For 12 cobalt vacancies, the density of states near the Fermi level and defect formation energy were calculated at the r2SCAN level using the unnamed plane-wave code. The results are collected in the following table.

```
crystal,crystal structure,defect,DOS within 0.4 eV of the Fermi level (states/eV per atom),defect formation energy (eV)
FeCo2Ni,P3m1,"Co vacancy (next to 9 Co and 3 Fe), cell of 35 atoms",0.78,2.01
TiCo6Mo,P-6m2,"Co vacancy (site 1 of 2), cell of 23 atoms",1.01,1.93
Co3NiSi8,R-3m,"Co vacancy (site 1 of 2), cell of 35 atoms",0.23,2.52
Al5Co4Pt,P4/mmm,"Co vacancy (site 2 of 2), cell of 39 atoms",0.38,1.32
TaCo4Ir,F-43m,"Co vacancy, cell of 23 atoms",0.94,1.28
Co5Ni4,I4/mmm,"Co vacancy (next to 6 Co and 6 Ni), cell of 26 atoms",0.97,1.82
CoSi2,fluorite,"Co vacancy, cell of 23 atoms",0.32,2.52
TaCo3,Cu3Au type,"Co vacancy, cell of 31 atoms",0.90,2.20
VAlCo2,Heusler,"Co vacancy, cell of 31 atoms",0.43,2.03
YIn5Co,P4/mmm,"Co vacancy, cell of 27 atoms",0.42,0.38
Co7RuSi8,R3,"Co vacancy (site 2 of 3), cell of 31 atoms",0.44,1.19
Ti3Co3SiGe2,P-6,"Co vacancy, cell of 26 atoms",0.65,1.60
```

Of all entries, the Co vacancy in TiCo6Mo has the highest density of states near the Fermi level (1.01 states/eV per atom) and the Co vacancy in Co3NiSi8 the lowest (0.23 states/eV per atom). Plotting the density of states near the Fermi level against the defect formation energy for these entries gives no recognizable trend. Of the crystals in the table, 4 contain silicon. Their mean density of states near the Fermi level is 0.41 states/eV per atom, against 0.73 states/eV per atom for the others. Compare the Co vacancy in FeCo2Ni and the Co vacancy in VAlCo2. Their defect formation energies are close (2.01 eV and 2.03 eV), while their densities of states near the Fermi level are not (0.78 states/eV per atom and 0.43 states/eV per atom).

The defect energies are for neutral defects, with atoms exchanged with the pure elements.